Crystals of space group F-43m: calculated lattice parameter a, Young's modulus and Fermi velocity

Listed below are 14 crystals of space group F-43m with their lattice parameter a, Young's modulus and Fermi velocity, all calculated with LDA using GPAW.

| crystal | a (Å) | Young's modulus (GPa) | mean Fermi velocity (×10⁵ m/s) |
|---|---|---|---|
| LiMgAgSn | 6.55 | 57 | 8.86 |
| Li2AgPb | 6.53 | 56 | 10.58 |
| MgAgPdSn | 6.47 | 75 | 10.98 |
| Li2InAg | 6.38 | 62 | 10.56 |
| Li2InAu | 6.36 | 65 | 10.84 |
| LiAgPtSn | 6.33 | 54 | 10.60 |
| TaW2Mo | 6.30 | 345 | 7.89 |
| MgCuPdSn | 6.29 | 88 | 11.24 |
| LiMgRhSn | 6.28 | 127 | 7.89 |
| LiZnPtSn | 6.23 | 81 | 9.96 |
| TaRuWMo | 6.23 | 323 | 4.15 |
| TiTaRuW | 6.20 | 241 | 4.88 |
| Li2GaAu | 6.09 | 88 | 10.62 |
| Fe2CoGe | 5.58 | 227 | 3.42 |

Of all entries, TaW2Mo has the highest Young's modulus (345 GPa) and LiAgPtSn the lowest Young's modulus (54 GPa). As a tendency, the Young's modulus and the lattice parameter a move in opposite directions. Compared with Li2GaAu, TaW2Mo goes against the tendency. Its Young's modulus is higher (345 GPa against 88 GPa), but its lattice parameter a is larger (6.30 Å against 6.09 Å). Averaged over the 3 crystals that contain tantalum, the Young's modulus is 303 GPa. The remaining crystals average 89 GPa.